## Crystals of space group P3m1: phonon-limited resistivity at 300 K and formation energy

The table below lists the phonon-limited resistivity at 300 K and formation energy of 12 crystals of space group P3m1, calculated with r2SCAN in the unnamed code.

| crystal | resistivity from phonons at 300 K (μΩ cm) | formation energy (eV/atom) |
|---|---|---|
| AgAu | 3 | -0.04 |
| InAuPdSn | 14 | -0.37 |
| TaNbGe | 25 | 0.02 |
| Ti3TaAl2N2 | 26 | -1.17 |
| Ti3NbAl2N2 | 27 | -1.19 |
| Ti3VAl2N2 | 33 | -1.19 |
| TiNbN | 34 | -1.25 |
| NbMoN | 39 | -0.51 |
| V3WSi2C2 | 42 | -0.45 |
| VMo2SiC4 | 66 | 0.18 |
| ZrHfNb2N4 | 69 | -1.56 |
| TaNbSi2C4 | 104 | -0.08 |

Sorting the crystals by formation energy did not bring the phonon-limited resistivity at 300 K into any clear order.